# Computed volume per atom and density for a set of crystals of the CsCl type that contain iridium

The following table reports calculated volume per atom and density for 9 crystals of the CsCl type that contain iridium. The calculations were made with SevenNet-0, and SevenNet was used throughout. The column of mean atomic mass is derived from the chemical formulae rather than from the calculations.

| crystal | volume per atom (Å³) | density (g/cm³) | mean atomic mass (u) |
|---|---|---|---|
| YIr | 20.313 | 11.491 | 140.56 |
| ZrIr | 18.245 | 12.899 | 141.72 |
| TiIr | 15.209 | 13.107 | 120.04 |
| AlIr | 13.751 | 13.235 | 109.60 |
| IrSi | 13.423 | 13.627 | 110.15 |
| GaIr | 14.397 | 15.106 | 130.97 |
| LuIr | 18.884 | 16.144 | 183.59 |
| HfIr | 17.725 | 17.365 | 185.36 |
| AuIr | 16.183 | 19.967 | 194.59 |

The volume per atom generally increases with the mean atomic mass. Where the mean atomic mass is higher, the volume per atom is for the most part larger too. An exception is found in AuIr and YIr. The mean atomic mass of AuIr is higher (194.59 u against 140.56 u), but its volume per atom, at 16.183 Å³, is smaller than that of YIr, at 20.313 Å³. As one element moves down its group, the volume per atom varies without a consistent direction: TiIr 15.209 Å³, ZrIr 18.245 Å³, HfIr 17.725 Å³.